For 11 point defects in crystals that contain yttrium we calculated the defect formation energy and maximum shift of a host atom with PBEsol, using VASP, and the results are collected in the following table.

| crystal | crystal structure | defect | defect formation energy (eV) | max. shift of a host atom (Å) |
|---|---|---|---|---|
| Y2CoRu3 | R-3m | Y vacancy, cell of 23 atoms | 3.656 | 0.339 |
| LiYCu4 | F-43m | O interstitial, cell of 25 atoms | -2.937 | 0.319 |
| LuYTa2O8 | C2 | H interstitial, cell of 25 atoms | 1.864 | 0.316 |
| YNiBi | half-Heusler | Y interstitial, cell of 25 atoms | 2.927 | 0.233 |
| YSc4GaN6 | P2/m | N vacancy (site 1 of 4), cell of 23 atoms | 2.565 | 0.153 |
| YScAl2N4 | R-3m | Al vacancy, cell of 31 atoms | 8.160 | 0.141 |
| YCuAs2 | P4/nmm | Y vacancy, cell of 31 atoms | 4.965 | 0.127 |
| Y3Sc2GaN6 | P3m1 | Ga-on-Sc antisite (site 1 of 2), cell of 36 atoms | 4.267 | 0.122 |
| YPtSb | half-Heusler | Sb vacancy, cell of 23 atoms | 3.732 | 0.122 |
| YNi2Si2 | I4/mmm | Si vacancy, cell of 24 atoms | 3.306 | 0.060 |
| Y3InN4 | Pmmm | Y-on-In antisite, cell of 32 atoms | -4.080 | 0.054 |

In this table the maximum shift of a host atom and the defect formation energy are not related in any clear way. The 4 crystals that contain nitrogen have a mean maximum shift of a host atom of 0.117 Å, the others one of 0.217 Å.

Throughout, the defects carry no charge, and the atoms added or removed are exchanged with the pure elements.